Calculations with SCAN in VASP 6.6.1 yield the ionisation energy and minimum direct gap for 6 films that contain bismuth. These values make up the table. The calculations start from structures relaxed with another method, PBEsol.

| crystal | crystal structure | film | ionisation energy (eV) | minimum direct gap (eV) |
|---|---|---|---|---|
| BaBiBrO2(100) | I4mm | 8.1 Å | 5.0 | 2.284 |
| Bi2SO2(100) | I4/mmm | 3.8 Å | 5.2 | 1.867 |
| LiBiTeSe(100) | Pmn2_1 | 4.5 Å | 5.0 | 1.380 |
| CaMg2Bi2(0001) | P-3m1 | 22.8 Å | 3.8 | 0.808 |
| Li3Bi(0001) | P6_3/mmc | 8.5 Å | 3.1 | 1.183 |
| Bi3SbTe3Se3(010) | Cm | 4.2 Å | 5.1 | 1.537 |

The ionisation energy is highest for Bi2SO2(100) (5.2 eV). It is lowest for Li3Bi(0001) (3.1 eV). Crystals with a higher ionisation energy tend to have a larger minimum direct gap as well. Compare Bi3SbTe3Se3(010) with BaBiBrO2(100). The ionisation energy is 5.1 eV for Bi3SbTe3Se3(010) and 5.0 eV for BaBiBrO2(100). The minimum direct gap, however, is 1.537 eV for Bi3SbTe3Se3(010) and 2.284 eV for BaBiBrO2(100), so it is smaller for Bi3SbTe3Se3(010).